The table lists the electron affinity, maximum atomic spin moment and ionisation energy of 9 films with (11-20) faces that contain tellurium, calculated with PBEsol in VASP.

```
crystal	crystal structure	film	electron affinity (eV)	max. spin moment of an atom (μB)	ionisation energy (eV)
MnTe(11-20)	wurtzite	4.4 Å	4.4	4.34	4.768
Mn3Cd2Te5(11-20)	R3m	4.5 Å	4.3	4.30	4.607
MnCdTe2(11-20)	P3m1	9.0 Å	4.4	4.29	4.813
MnCdTeSe(11-20)	R3m	6.5 Å	4.5	4.28	4.639
MnZnTe2(11-20)	R3m	4.3 Å	4.3	4.27	4.773
MnHgTeSe(11-20)	P3m1	4.4 Å	4.3	4.25	4.921
MnHgTe2(11-20)	R3m	4.5 Å	4.4	4.25	4.518
CrCdTeS(11-20)	P3m1	3.8 Å	4.3	3.53	4.305
CrAgTeSe(11-20)	R3m	6.5 Å	5.0	3.27	5.069
```

The maximum atomic spin moment varies without a discernible dependence on the ionisation energy. Among these crystals, the maximum atomic spin moment of MnTe(11-20) is largest, at 4.34 μB. That of CrAgTeSe(11-20) is smallest, at 3.27 μB.